# Refractive index and mean nearest-neighbour distance of crystals that contain germanium

The table lists the refractive index and mean nearest-neighbour distance of 8 crystals that contain germanium, calculated with PBEsol in VASP.

```
crystal        structure  long-wavelength refractive index  mean nearest-neighbour distance (Å)
TiNiGe      half-Heusler                             4.657                               2.4213
Si4GeC5              I-4                             2.699                               1.8945
Ti3GeO8             P2/m                             2.625                               1.9208
Zr2GeSnO8           Cmm2                             2.215                               1.9840
ZrHfTiGeO8            P2                             2.198                               1.9284
HfGeO4            I4_1/a                             2.168                               1.8362
Hf2SiGeO8          I-4m2                             2.031                               1.7590
TiGeO4              P321                             1.724                               1.7685
```

At 2.4213 Å, the mean nearest-neighbour distance of TiNiGe is the largest in the table. At 1.7590 Å, that of Hf2SiGeO8 is the smallest. Crystals with a larger mean nearest-neighbour distance mostly have a higher refractive index as well. Compare Zr2GeSnO8 with Si4GeC5: mean nearest-neighbour distance 1.9840 Å against 1.8945 Å, refractive index 2.215 against 2.699. The mean nearest-neighbour distance of Zr2GeSnO8 is larger, and still its refractive index is lower.